A worked example: density and volume per atom in crystals of three elements

We calculated the density and volume per atom of 8 crystals of three elements with r2SCAN, running the calculations in GPAW. The table gathers the results.

| crystal | structure | density (g/cm³) | volume per atom (Å³) |
|---|---|---|---|
| KGaIn2 | F-43m | 5.360 | 26.214 |
| ZnPbTe2 | P-4m2 | 5.954 | 36.799 |
| InAgSe2 | I4_1/amd | 6.995 | 22.589 |
| Cd2PCl | P3m1 | 4.338 | 27.906 |
| Sc3SnC | Pm-3m | 4.762 | 18.522 |
| Si4GeC | P3m1 | 3.149 | 17.312 |
| Zr3HfO8 | P-4m2 | 7.166 | 11.203 |
| YGaSb2 | C222_1 | 6.567 | 25.421 |

Start by finding the ends of the range. ZnPbTe2 has the largest volume per atom in the table, 36.799 Å³, and Zr3HfO8 has the smallest volume per atom, 11.203 Å³. For density and volume per atom, this table shows no clear relation. Density is the mean atomic mass divided by the volume per atom. With the mass in u and the volume in Å³, multiplying by 1.6605 gives the density in g/cm³.